# Maximum atomic spin moment and density of states near the Fermi level of crystals of space group F-43m

This table covers 9 crystals of space group F-43m. Their maximum atomic spin moment and density of states near the Fermi level were calculated in GPAW at the r2SCAN level. Mean atomic masses come from the chemical formulas, not from the calculations.

| crystal | max. spin moment of an atom (μB) | mean atomic mass (u) | DOS within 0.2 eV of the Fermi level (states/eV per atom) |
|---|---|---|---|
| VTlAgF6 | 1.01 | 53 | 0.92 |
| VInAgF6 | 1.03 | 43 | 0.91 |
| Fe2CoPb | 2.96 | 94 | 0.82 |
| AlCoNiCu | 1.64 | 52 | 0.74 |
| Fe2CoGe | 2.83 | 61 | 0.68 |
| InCoNiCu | 1.77 | 74 | 0.63 |
| InCoAgAu | 1.84 | 120 | 0.37 |
| BaSrHfVO6 | 0.98 | 55 | 0.35 |
| BaSrZrVO6 | 0.96 | 46 | 0.34 |

Broadly, a larger maximum atomic spin moment goes with a higher mean atomic mass in this set. VInAgF6 runs against this trend: its maximum atomic spin moment is larger than that of BaSrHfVO6 (1.03 μB against 0.98 μB), yet its mean atomic mass, at 43 u, is lower than the 55 u of BaSrHfVO6. Taken as a group, the 4 crystals that contain vanadium have a mean maximum atomic spin moment of 0.99 μB, while the others have one of 2.21 μB.